### Data on crystals that contain phosphorus: elastic constant C13, formation energy and elastic constant C11

The values in this table are calculated elastic constant C13, formation energy and elastic constant C11 for 6 crystals that contain phosphorus, obtained with PBE+D3(BJ) as implemented in CP2K 2026.2.

```
crystal  structure  C13 (GPa)  formation energy (eV/atom)  C11 (GPa)
Cd2PCl         R3m      16.59                      −0.393      64.86
GePbP2         R3m       6.17                       0.160      81.06
In3AsP2       P3m1      34.81                      −0.206     105.83
Al4As3P      P-4m2      56.48                      −0.476     142.34
Al3As2P      I-4m2      57.39                      −0.492     144.56
Al3AsP2       P3m1      41.39                      −0.556     153.11
```

GePbP2 has the highest formation energy, 0.160 eV/atom, while Al3AsP2 has the lowest, −0.556 eV/atom. A higher formation energy is, as a rule, accompanied by a lower elastic constant C11. The tendency does not hold for GePbP2 and Cd2PCl. Although the formation energy of GePbP2, 0.160 eV/atom, is higher than that of Cd2PCl, −0.393 eV/atom, its elastic constant C11 of 81.06 GPa is higher than the 64.86 GPa of Cd2PCl.